For 14 crystals that contain nickel, the mean nearest-neighbour distance and density of states near the Fermi level were calculated with LDA, using CP2K, and are collected in the table below.

```
crystal        structure  mean nearest-neighbour distance (Å)  DOS within 0.2 eV of the Fermi level (states/eV per atom)
NiCu5               C2/m                                 2.48                                                        0.4
Zn3GaNi3Sb          Amm2                                 2.48                                                        0.4
NiSn                Pnma                                 2.47                                                        0.3
InNi2           P6_3/mmc                                 2.47                                                        0.7
AlNi                R-3m                                 2.45                                                        0.4
AlNiCu              Imma                                 2.44                                                        0.5
CsYNi4As4           C2/m                                 2.44                                                        0.6
AlNi                Pnma                                 2.41                                                        0.4
NiGe               P2_13                                 2.40                                                        0.4
Ni3Si5Bi            P3m1                                 2.31                                                        0.3
CoNiAsI             P3m1                                 2.30                                                        0.9
Co2Ni2SiGe3           Pm                                 2.27                                                        0.4
NiGe         zinc blende                                 2.23                                                        0.5
Ni6BC2             P-62m                                 1.97                                                        0.5
```

Sorting the crystals by density of states near the Fermi level leaves the mean nearest-neighbour distance without any clear order, so the two appear unrelated in this set.